# Minimum direct gaps for crystals of three elements

I computed minimum direct gaps for 6 crystals of three elements with PBE+D3(BJ), using CP2K. The results are in the table. Structural relaxation was done separately, with PBE. The mean atomic mass is not computed. I derived it from the formula.

| crystal | structure | minimum direct gap (eV) | mean atomic mass (u) |
|---|---|---|---|
| Ag3AsSe3 | R3c | 1.231 | 90.78 |
| LaLuS3 | P2_1/m | 1.833 | 82.01 |
| Al3In2As5 | C2 | 0.828 | 68.52 |
| Al6GaAs7 | R3m | 1.209 | 54.00 |
| MgZn2O3 | P3m1 | 1.149 | 33.84 |
| LiAlO2 | R-3m | 6.250 | 16.48 |

The minimum direct gap is largest for LiAlO2, with 6.250 eV, and smallest for Al3In2As5, with 0.828 eV. I find no clear relation between the minimum direct gap and the mean atomic mass in this table.